### Calculated maximum shift of a host atom, defect formation energy and outward shift of the neighbours for niobium vacancies in crystals that contain phosphorus

The table gives maximum shift of a host atom, defect formation energy and outward shift of the neighbours for 10 niobium vacancies in crystals that contain phosphorus, calculated with PET-OMat-S in UPET.

| crystal | crystal structure | defect | max. shift of a host atom (Å) | defect formation energy (eV) | mean outward shift of neighbours (Å) |
|---|---|---|---|---|---|
| TaNb3P4 | Pm | Nb vacancy (site 2 of 3), cell of 31 atoms | 1.153 | 2.493 | −0.42 |
| TaNb3AsP3 | Pmm2 | Nb vacancy (next to 4 As and 2 P), cell of 31 atoms | 0.084 | 3.053 | −0.07 |
| TaNbP2 | Imm2 | Nb vacancy, cell of 35 atoms | 0.065 | 3.775 | −0.04 |
| TaNb2P3 | Cm | Nb vacancy (site 2 of 4), cell of 35 atoms | 0.061 | 3.701 | −0.03 |
| Ta2Nb4AsP5 | Cm | Nb vacancy (site 2 of 4), cell of 35 atoms | 0.048 | 3.592 | −0.03 |
| Nb2AsP | Imm2 | Nb vacancy (next to 2 As and 4 P), cell of 35 atoms | 0.093 | 3.191 | −0.03 |
| NbP | I4_1md | Nb vacancy, cell of 35 atoms | 0.057 | 3.715 | −0.03 |
| Nb4CoP | P4/mcc | Nb vacancy, cell of 23 atoms | 0.129 | 2.857 | −0.01 |
| NbPS | Immm | Nb vacancy, cell of 29 atoms | 0.096 | 3.109 | −0.01 |
| Nb2PC | P6_3/mmc | Nb vacancy, cell of 31 atoms | 0.086 | 3.427 | 0.00 |

At the ends of the maximum shift of a host atom range stand the Nb vacancy in Ta2Nb4AsP5, with 0.048 Å, and the Nb vacancy in TaNb3P4, with 1.153 Å. As a rule, though not in every case, the crystals with a larger maximum shift of a host atom have a lower defect formation energy. An exception is the Nb vacancy in TaNbP2. Its maximum shift of a host atom, 0.065 Å, is larger than that of the Nb vacancy in Ta2Nb4AsP5, 0.048 Å, but its defect formation energy, 3.775 eV, is higher than the 3.592 eV of the Nb vacancy in Ta2Nb4AsP5.